For 10 films with (010) faces, the table gives the electron affinity and minimum direct gap. These are calculated values, obtained with PBEsol in VASP 6.6.1.

| crystal | crystal structure | film | electron affinity (eV) | minimum direct gap (eV) |
|---|---|---|---|---|
| CaF2(010) | Pnma | 3.6 Å | 1.602 | 7.746 |
| Na3Ag2Cl5(010) | Immm | 8.3 Å | 3.082 | 2.043 |
| SbPO4(010) | P2_1/m | 18.2 Å | 3.217 | 3.695 |
| InBr(010) | Cmcm | 12.1 Å | 3.231 | 1.378 |
| Ga4SbAsP2(010) | Cm | 4.0 Å | 3.742 | 1.690 |
| GaAlP2(010) | Pmc2_1 | 6.7 Å | 3.833 | 1.683 |
| AlIn2Sb3(010) | Imm2 | 13.6 Å | 3.936 | 0.824 |
| Ga2Se3(010) | Cc | 5.8 Å | 4.147 | 1.606 |
| Al3Ga2AsP4(010) | Cm | 7.8 Å | 4.359 | 1.415 |
| AlIn5As6(010) | Cm | 6.4 Å | 4.553 | 0.729 |

The electron affinity is largest for AlIn5As6(010), with 4.553 eV, and smallest for CaF2(010), with 1.602 eV. As a rule, the electron affinity is smaller where the minimum direct gap is larger, with some exceptions.

One exception is GaAlP2(010), with a minimum direct gap of 1.683 eV and an electron affinity of 3.833 eV, compared with InBr(010), with a minimum direct gap of 1.378 eV and an electron affinity of 3.231 eV. Its minimum direct gap is larger, but its electron affinity is larger. Averaged over the 4 crystals that contain aluminium, the electron affinity is 4.170 eV. For the rest of the table it is 3.170 eV.